Crystals that contain calcium: formation energy, band gap and density

Using the unnamed code and the LDA method, we computed the formation energy, band gap and density for 7 crystals that contain calcium, and the table gathers them in one place.

\begin{tabular}{lrrr}
\hline
crystal & formation energy (eV/atom) & band gap (eV) & density (g/cm³) \\
\hline
CaCo2O4 (Cmcm) & -1.86 & 0.000 & 5.8 \\
CaTi2PbO6 (P4/mmm) & -3.04 & 1.925 & 6.4 \\
Ca2AgAu (Heusler) & -0.57 & 0.000 & 7.2 \\
SrCaZrTiO6 (I-4) & -3.57 & 2.903 & 5.0 \\
SrCaZr4Sn2O12 (I4/mmm) & -3.10 & 2.687 & 5.5 \\
CaCo2O4 (Pnma) & -1.98 & 0.365 & 6.0 \\
SrCaZrTiO6 (P-42c) & -3.56 & 2.832 & 5.0 \\
\hline
\end{tabular}

If we separate the 3 crystals that contain zirconium from the rest, the mean density comes to 5.2 g/cm³ for that group and 6.3 g/cm³ for the others. As a rule of thumb, the formation energy follows the density here. A crystal whose density is higher mostly has a formation energy that is higher. One exception is CaTi2PbO6. Its density of 6.4 g/cm³ is higher than the 5.8 g/cm³ of CaCo2O4 (Cmcm), but its formation energy, at -3.04 eV/atom, is lower than that of CaCo2O4 (Cmcm), at -1.86 eV/atom.